Calculated data: density of states near the Fermi level and maximum shift of a host atom of 7 point defects in crystals that contain nitrogen. Method: PBE. Program: Quantum ESPRESSO 7.5.

| crystal | crystal structure | defect | DOS within 0.4 eV of the Fermi level (states/eV per atom) | max. shift of a host atom (Å) |
|---|---|---|---|---|
| MoN | P6_3/mmc | N vacancy, cell of 31 atoms | 0.45 | 0.06 |
| ZrHfCN | R3m | C-on-N antisite, cell of 28 atoms | 0.23 | 0.01 |
| WMo3N4 | P-6m2 | N vacancy (next to 6 Mo), cell of 31 atoms | 0.43 | 0.07 |
| TiN | rock salt | N vacancy, cell of 31 atoms | 0.43 | 0.09 |
| Ta2NbN3 | P-6 | Ta-on-Nb antisite, cell of 36 atoms | 0.12 | 0.01 |
| Nb2N | P-31m | O interstitial, cell of 28 atoms | 0.48 | 0.06 |
| HfTiN | Pmn2_1 | Ti vacancy, cell of 23 atoms | 0.59 | 0.14 |

The density of states near the Fermi level follows the maximum shift of a host atom in most cases. A larger maximum shift of a host atom tends to mean a higher density of states near the Fermi level. An example that breaks the trend is the N vacancy in TiN, whose maximum shift of a host atom of 0.09 Å is larger than the 0.06 Å of the O interstitial in Nb2N, but whose density of states near the Fermi level of 0.43 states/eV per atom is lower than the 0.48 states/eV per atom of the O interstitial in Nb2N. The Ti vacancy in HfTiN has the highest density of states near the Fermi level in the table, 0.59 states/eV per atom. The Ta-on-Nb antisite in Ta2NbN3 has the lowest density of states near the Fermi level, 0.12 states/eV per atom.